Point defects in crystals that contain zinc, maximum atomic spin moment and distance to the site's neighbours

For 8 point defects in crystals that contain zinc, maximum atomic spin moment and distance to the site's neighbours were calculated with r2SCAN in the unnamed plane-wave code, and the table gives the results.

| crystal | crystal structure | defect | max. spin moment of an atom (μB) | mean distance to neighbours (Å) |
|---|---|---|---|---|
| ZnS | wurtzite | 25% Cr | 3.521 | 2.3903 |
| ZnO | zinc blende | Pt-doped, cell of 32 atoms | 1.123 | 2.1712 |
| ZnAlInSe4 | I-4 | N-doped, cell of 35 atoms | 0.590 | 2.0177 |
| Mg2Zn3O5 | R-3m | Ag-doped, cell of 40 atoms | 0.371 | 2.2506 |
| Mg2ZnO3 | P-3m1 | P-doped, cell of 54 atoms | 0.350 | 2.3298 |
| ZnGeN2 | Pna2_1 | Au-doped, cell of 32 atoms | 0.321 | 2.2432 |
| Zn3CdO4 | P3m1 | P-doped, cell of 48 atoms | 0.274 | 2.2817 |
| TiZnO3 | R-3 | Ga-doped, cell of 40 atoms | 0.112 | 2.0244 |

At the ends of the maximum atomic spin moment range stand Ga-doped TiZnO3, with 0.112 μB, and ZnS with 25% Cr, with 3.521 μB. The table shows no clear tendency connecting maximum atomic spin moment with distance to the site's neighbours. The maximum atomic spin moment averages 0.446 μB among the 5 crystals that contain oxygen and 1.477 μB among the rest.